Calculated with r2SCAN in VASP 6.6.1, the mean nearest-neighbour distance, density and formation energy of 10 crystals that contain tungsten are listed here.

\begin{tabular}{lrrrr}
\hline
crystal & structure & mean nearest-neighbour distance (Å) & density (g/cm³) & formation energy (eV/atom) \\
\hline
HfWO4 & P2\_13 & 2.0541 & 11.6 & -2.308 \\
WO3 & P4/nmm & 1.8291 & 6.9 & -2.257 \\
Zr2AlWN4 & Cm & 2.0854 & 8.4 & -1.114 \\
V2WN3 & P-62c & 2.0979 & 9.9 & -1.076 \\
WMoSi4 & Cmme & 2.5853 & 8.1 & -0.384 \\
ZnWSe4 & Pnc2 & 2.4926 & 7.2 & -0.251 \\
Ti2W3Si4 & C2/m & 2.5710 & 9.7 & -0.193 \\
W2Si3Ge & P2/m & 2.5870 & 10.5 & -0.181 \\
Ta5W3 & P2/m & 2.7589 & 17.6 & -0.086 \\
TaW3 & R-3m & 2.7685 & 18.6 & -0.075 \\
\hline
\end{tabular}

- TaW3 has the highest formation energy in the table, -0.075 eV/atom. The lowest belongs to HfWO4, with -2.308 eV/atom.
- Crystals with a higher formation energy mostly have a larger mean nearest-neighbour distance as well.
- The tendency fails for WO3 and HfWO4: formation energy -2.257 eV/atom against -2.308 eV/atom, mean nearest-neighbour distance 1.8291 Å against 2.0541 Å. The crystal with the higher formation energy, WO3, has the smaller mean nearest-neighbour distance.